Comparing volume per atom and density across crystals of two elements

The following table covers 13 crystals of two elements. It shows their calculated volume per atom and density, obtained with PET-OMat-S in UPET. Keep in mind that the mean atomic mass is fixed by the formula. It is not an outcome of the calculations.

```json
[
  {"crystal": "Ge7C5 (R3)", "volume per atom (Å³)": 14.063, "density (g/cm³)": 5.594, "mean atomic mass (u)": 47},
  {"crystal": "PtW (P4/mmm)", "volume per atom (Å³)": 15.590, "density (g/cm³)": 20.181, "mean atomic mass (u)": 189},
  {"crystal": "WMo (R3)", "volume per atom (Å³)": 16.230, "density (g/cm³)": 14.313, "mean atomic mass (u)": 140},
  {"crystal": "MnFe4 (I4/mmm)", "volume per atom (Å³)": 11.079, "density (g/cm³)": 8.343, "mean atomic mass (u)": 56},
  {"crystal": "Ag2Cl (CdI2 type)", "volume per atom (Å³)": 20.042, "density (g/cm³)": 6.937, "mean atomic mass (u)": 84},
  {"crystal": "Ag3Pt (Cmmm)", "volume per atom (Å³)": 17.142, "density (g/cm³)": 12.562, "mean atomic mass (u)": 130},
  {"crystal": "WO3 (P4/ncc)", "volume per atom (Å³)": 14.347, "density (g/cm³)": 6.708, "mean atomic mass (u)": 58},
  {"crystal": "LiMg2 (P6_3/mmc)", "volume per atom (Å³)": 21.569, "density (g/cm³)": 1.425, "mean atomic mass (u)": 19},
  {"crystal": "CuS2 (Pa-3)", "volume per atom (Å³)": 16.349, "density (g/cm³)": 4.322, "mean atomic mass (u)": 43},
  {"crystal": "TiAl (R-3m)", "volume per atom (Å³)": 16.649, "density (g/cm³)": 3.732, "mean atomic mass (u)": 37},
  {"crystal": "TeO2 (rutile)", "volume per atom (Å³)": 14.776, "density (g/cm³)": 5.979, "mean atomic mass (u)": 53},
  {"crystal": "GdBi (rock salt)", "volume per atom (Å³)": 33.063, "density (g/cm³)": 9.197, "mean atomic mass (u)": 183},
  {"crystal": "TaSi (Amm2)", "volume per atom (Å³)": 16.104, "density (g/cm³)": 10.777, "mean atomic mass (u)": 105}
]
```

The largest volume per atom in this set belongs to GdBi, and the smallest volume per atom belongs to MnFe4. Their values are 33.063 Å³ and 11.079 Å³. Knowing the density of a crystal here tells us little about its volume per atom. The two are not clearly related. To find the density, we divide the mean atomic mass by the volume per atom. If the mass is in u and the volume in Å³, a factor of 1.6605 converts the result to g/cm³.